This page collects the calculated minimum direct gap and ionisation energy of 8 films with (110) faces, obtained with HSE06 in Quantum ESPRESSO. The structures were relaxed beforehand with r2SCAN, a different method.

```
crystal,crystal structure,film,minimum direct gap (eV),ionisation energy (eV)
BP(110),zinc blende,6.4 Å,2.357,6.30
NbN(110),I4_1md,7.1 Å,0.525,2.87
CsH(110),CsCl type,7.9 Å,3.419,3.41
Ba2S3(110),I4_1md,4.2 Å,2.804,4.84
LaVO4(110),I4_1/amd,7.9 Å,4.370,8.13
Si(110),Ia-3,"7.0 Å, H-capped",1.803,5.10
LiCl(110),rock salt,5.4 Å,5.756,7.23
NaHS(110),P2_1/m,8.7 Å,4.306,5.73
```

Where the ionisation energy is higher, the minimum direct gap is usually larger too. One exception is BP(110) compared with CsH(110): a higher ionisation energy (6.30 eV against 3.41 eV), but a smaller minimum direct gap (2.357 eV against 3.419 eV). At 5.756 eV, the minimum direct gap of LiCl(110) is the largest in the table. At 0.525 eV, that of NbN(110) is the smallest.